Below are Fermi velocity and density of states near the Fermi level of 16 crystals of two elements, calculated with PW91 using PySCF. All structures had been relaxed with PBEsol before these runs. Mean atomic masses are from the formulas, not from the runs.

| crystal | structure | mean Fermi velocity (×10⁵ m/s) | DOS within 0.2 eV of the Fermi level (states/eV per atom) | mean atomic mass (u) |
|---|---|---|---|---|
| Mg3Cd | Cu3Au type | 11.037 | 0.40 | 46.33 |
| WGe2 | I4/mmm | 4.711 | 0.28 | 109.70 |
| SiGe | NiAs type | 11.235 | 0.36 | 50.36 |
| LiCu | CsCl type | 8.103 | 0.30 | 35.24 |
| TiTa | WC type | 3.312 | 1.44 | 114.41 |
| WMo3 | P2/m | 7.103 | 0.58 | 117.92 |
| TiTa | CsCl type | 3.821 | 1.96 | 114.41 |
| ZnCu | CsCl type | 13.931 | 0.24 | 64.46 |
| Mg3Sc | Cu3Au type | 4.424 | 0.91 | 29.47 |
| Mg3Al | Cu3Au type | 10.929 | 0.37 | 24.97 |
| MnSe | NiAs type | 4.326 | 0.60 | 66.95 |
| Ag3Pt | Cu3Au type | 8.698 | 0.32 | 129.67 |
| LuMg3 | Cu3Au type | 5.412 | 0.78 | 61.97 |
| Cu3Pt | Cu3Au type | 5.289 | 0.45 | 96.43 |
| CoSi2 | fluorite | 7.490 | 0.34 | 38.37 |
| MnTe | NiAs type | 3.914 | 0.84 | 91.27 |

At 1.96 states/eV per atom, the density of states near the Fermi level of TiTa (CsCl type) is the highest here. The density of states near the Fermi level of ZnCu, 0.24 states/eV per atom, is the lowest. Where the Fermi velocity is higher, the density of states near the Fermi level is mostly lower.

Mg3Cd and WGe2 go against this: Mg3Cd has the higher Fermi velocity (11.037 ×10⁵ m/s vs 4.711 ×10⁵ m/s), yet its density of states near the Fermi level is higher (0.40 states/eV per atom vs 0.28 states/eV per atom). Another exception is SiGe against LiCu. The Fermi velocity of SiGe is higher, 11.235 ×10⁵ m/s against 8.103 ×10⁵ m/s, but its density of states near the Fermi level of 0.36 states/eV per atom is higher than the 0.30 states/eV per atom of LiCu.